### Calculated minimum direct gaps for crystals that contain sulfur

We calculated the minimum direct gaps of 13 crystals that contain sulfur with r2SCAN. The calculations were run in VASP, and the results are collected in the table below. Before these calculations, the structures had been relaxed with another method, PBEsol. The mean atomic mass is not a result of the calculations. It follows directly from the chemical formula.

| crystal | minimum direct gap (eV) | mean atomic mass (u) |
|---|---|---|
| Pb3TeSeS (I4mm) | 0.5 | 143.37 |
| Au2S (Pn-3m) | 2.4 | 142.00 |
| Zn2Cd5S7 (R3m) | 1.7 | 65.52 |
| Zn3Pb2SeS4 (R3m) | 1.5 | 81.78 |
| HfTiS4 (P-4m2) | 0.6 | 59.10 |
| ScTaS2O2 (R-3m) | 0.9 | 53.67 |
| BaHfS3 (cubic perovskite) | 1.4 | 82.40 |
| Ir2SbAsS2 (P2_1) | 1.8 | 107.54 |
| Hg4Te2SeS (Cm) | 1.4 | 146.07 |
| Mg5ZnS6 (C2/m) | 2.8 | 31.61 |
| NbAgSO2 (Ima2) | 1.3 | 52.97 |
| Al2CS (R3m) | 2.1 | 24.51 |
| SnS2 (I-42d) | 2.3 | 60.94 |

The mean atomic mass does not follow the minimum direct gap in any clear way across the crystals listed. Of the crystals listed, Mg5ZnS6 has the largest minimum direct gap, at 2.8 eV, and Pb3TeSeS has the smallest minimum direct gap, at 0.5 eV.